**Crystals of space group I-42m that contain sulfur: calculated lattice parameter a and formation energy**

The table lists the lattice parameter a and formation energy of 13 crystals of space group I-42m that contain sulfur, calculated with MACE-MPA-0 in MACE 0.3.16.

| crystal | a (Å) | formation energy (eV/atom) |
|---|---|---|
| Zr3HfS8 | 6.25 | -1.3070 |
| ScGaCu2S4 | 5.55 | -0.8611 |
| Li3SbS4 | 5.72 | -0.8573 |
| TiZnCu2S4 | 5.42 | -0.7476 |
| ZnCd3S4 | 5.83 | -0.6831 |
| GaCd2AgS4 | 5.91 | -0.5872 |
| CdCu2SnS4 | 5.64 | -0.4186 |
| FeCu2SnS4 | 5.46 | -0.3413 |
| Cu2HgSnS4 | 5.64 | -0.3002 |
| HfAu4S4 | 5.88 | -0.2982 |
| ZnAu2GeS4 | 5.45 | -0.2238 |
| Cu3BiS4 | 5.48 | -0.2213 |
| Au2HgGeS4 | 5.78 | -0.0758 |

Within this table, the lattice parameter a cannot be read from the formation energy.